The table lists the bulk modulus, elastic constant C44 and heat capacity at 300 K of 8 crystals of space group R-3m, calculated with PET-OMAD-S in UPET.

| crystal | bulk modulus (GPa) | C44 (GPa) | isobaric heat capacity at 300 K (J/(K·mol of atoms)) |
|---|---|---|---|
| CdCN2 | 92.5 | 9 | 18 |
| AgBiS2 | 66.8 | 18 | 25 |
| CsLuS2 | 41.1 | 25 | 24 |
| TlBiS2 | 43.0 | 29 | 25 |
| CaSi2 | 62.2 | 45 | 22 |
| MgZnO2 | 174.7 | 72 | 21 |
| YOF | 137.1 | 73 | 21 |
| NaCoO2 | 151.9 | 74 | 19 |

As a tendency, the bulk modulus is lower where the heat capacity at 300 K is higher. An exception: MgZnO2 has a higher heat capacity at 300 K than CdCN2 (21 J/(K·mol of atoms) against 18 J/(K·mol of atoms)), and still its bulk modulus of 174.7 GPa is higher than that of CdCN2, 92.5 GPa. Those that contain sulfur, 3 in all, average 25 J/(K·mol of atoms) in heat capacity at 300 K. The remaining crystals average 20 J/(K·mol of atoms).